Calculated effective electron mass and band gap of crystals that contain rubidium

For 9 crystals that contain rubidium, effective electron mass and band gap were calculated with SIESTA at the LDA level, and the results are collected below. As input, the calculations used structures previously relaxed with PBEsol. The mean atomic mass is not a calculated result but follows from the formula.

```
crystal         structure  electron mass (mₑ)  band gap (eV)  mean atomic mass (u)
Rb3KTa4O12             Cm                2.83          3.466                    61
RbK3Ta4O12             C2                2.77          3.480                    56
Rb2CaHfSe4           C2/m                0.46          0.843                    88
Rb2TeI3Cl3            R3m                0.45          1.726                    87
Rb3Ca2Cl7          I4/mmm                0.41          4.703                    49
Rb3ZnCl5           I4/mcm                0.39          4.136                    55
RbInS2              I-42d                0.30          1.826                    66
Rb2AgSb              Cmcm                0.25          1.116                   100
RbGa4Tl3Te4Se4       C222                0.16          0.734                   113
```

The largest band gap in the table belongs to Rb3Ca2Cl7, at 4.703 eV, and the smallest to RbGa4Tl3Te4Se4, at 0.734 eV. In general, the mean atomic mass is lower where the band gap is larger, with some exceptions. For Rb2AgSb and Rb2CaHfSe4, things go the other way: Rb2AgSb leads in band gap with 1.116 eV against 0.843 eV, but its mean atomic mass is higher, at 100 u compared with 88 u. For the rest of the table the mean band gap is 1.911 eV, whereas the 3 crystals that contain chlorine average 3.522 eV.

Usually, LDA gives band gaps that are smaller than those measured.